For 15 crystals of two elements, the formation energy, volume per atom and density were calculated in VASP at the rev-vdW-DF2 level and are listed below. The column for mean atomic mass follows from each formula and is not an output of the calculations.

```
crystal,structure,mean atomic mass (u),formation energy (eV/atom),volume per atom (Å³),density (g/cm³)
CoRh,WC type,80.9,0.067,12.5,10.73
HgCl,CsCl type,118.0,-0.228,23.3,8.42
PbSe,I4/mmm,143.1,-0.572,29.3,8.10
AuBr3,P2_1/c,109.2,-0.359,30.3,5.98
Ga4C,P-43m,58.2,0.487,16.4,5.90
Sn4P3,R-3m,81.1,-0.076,23.5,5.72
Ge2O3,Cmcm,38.7,-1.483,11.7,5.47
SnC,P6_3/mmc,65.4,1.285,20.7,5.23
NiO2,P-3m1,30.2,-0.860,9.8,5.10
CuBr2,C2/m,74.5,-0.534,24.9,4.97
CoBr3,P6_3/mcm,74.7,-0.617,25.2,4.91
MnS2,Pa-3,39.7,-0.666,13.8,4.76
GeS2,Pa-3,45.6,-0.084,18.2,4.16
CdCl2,CdI2 type,61.1,-1.227,24.9,4.07
TiS2,CdI2 type,37.3,-1.475,18.7,3.32
```

Volume per atom ranges from 9.8 Å³ for NiO2 up to 30.3 Å³ for AuBr3. Mean atomic mass and volume per atom tend to rise together here, with some exceptions. Compare CoRh with CdCl2. The mean atomic mass of CoRh is higher (80.9 u against 61.1 u), yet its volume per atom (12.5 Å³) is smaller than that of CdCl2 (24.9 Å³). Another departure from the trend involves HgCl and CoBr3. Although the mean atomic mass of HgCl is higher (118.0 u versus 74.7 u), its volume per atom of 23.3 Å³ is smaller than the value of 25.2 Å³ for CoBr3.